For this report, the defect formation energy and maximum gap near the Fermi level of 17 point defects in crystals that contain aluminium were calculated with r2SCAN+D3(BJ) using the unnamed code, and the results are collected in the following table.

| crystal | crystal structure | defect | defect formation energy (eV) | max. gap near the Fermi level (eV) |
|---|---|---|---|---|
| AlGa2Te3 | C2/m | O interstitial, cell of 37 atoms | -3.54 | 1.62 |
| Al2GaN3 | Cmc2_1 | Al-on-Ga antisite, cell of 48 atoms | -1.96 | 4.08 |
| Al4TeSeS2 | P3m1 | S-on-Te antisite, cell of 72 atoms | -1.88 | 1.11 |
| AlIn2Cu3O6 | C2/m | Al-on-Cu antisite (4-fold site), cell of 36 atoms | -0.59 | 0.53 |
| AlGa7Se5S3 | P3m1 | S-on-Se antisite (site 5 of 5), cell of 48 atoms | -0.33 | 1.57 |
| Y3Sc2Al3O12 | Ia-3d | Sc-on-Y antisite, cell of 80 atoms | 1.05 | 4.65 |
| Al2GaInN4 | I-4 | In-on-Ga antisite, cell of 40 atoms | 1.22 | 2.53 |
| ScAlGa2O6 | R3 | Al-on-Sc antisite, cell of 40 atoms | 1.50 | 4.71 |
| Al4GaSbAs4 | R3m | Ga interstitial, cell of 41 atoms | 2.62 | 0.99 |
| AlIn5N6 | P3m1 | Al interstitial, cell of 37 atoms | 2.67 | 0.59 |
| AlB2PN2 | Cm | N vacancy (next to 2 B), cell of 35 atoms | 3.39 | 0.52 |
| Al3Ga5Se4S4 | P3m1 | S vacancy (site 2 of 4), cell of 47 atoms | 3.65 | 0.87 |
| Al4Se3S | P3m1 | S vacancy, cell of 31 atoms | 4.43 | 0.75 |
| YAl6GaIn4N12 | P1 | N vacancy (site 8 of 12), cell of 23 atoms | 5.33 | 1.83 |
| AlGaO3 | R32 | O vacancy (site 2 of 2), cell of 39 atoms | 6.87 | 3.20 |
| Mg2Al3GaO8 | R-3m | Al vacancy, cell of 27 atoms | 12.79 | 4.13 |
| Sc2AlGaO6 | R3 | Sc vacancy (site 1 of 2), cell of 39 atoms | 13.69 | 4.14 |

There is no clear link between the defect formation energy and the maximum gap near the Fermi level in the data collected here.

All defects considered here are neutral, and their energies refer to atoms exchanged with the pure elements.